## The volume per atom and density of crystals with the hcp structure

The table lists 15 crystals with the hcp structure with their volume per atom and density. All values were calculated with PBEsol+D4 in GPAW 26.7.0.

```
crystal  volume per atom (Å³)  density (g/cm³)
Co                      10.23              9.6
Cu                      11.19              9.4
Ru                      13.14             12.8
Rh                      13.45             12.7
Zn                      13.84              7.8
Ir                      13.91             22.9
Pt                      14.90             21.7
Al                      15.95              2.8
Ag                      16.33             11.0
Au                      16.97             19.3
Ta                      18.02             16.7
Hf                      21.45             13.8
In                      25.03              7.6
Sb                      25.26              8.0
Pb                      28.79             12.0
```

Of all crystals in the table, Ir has the highest density and Al the lowest. Here the density and the volume per atom seem unrelated. Neither tracks the other in a clear way. Density is the mean atomic mass divided by the volume per atom. With mass in u and volume in Å³, multiply by 1.6605 to get g/cm³.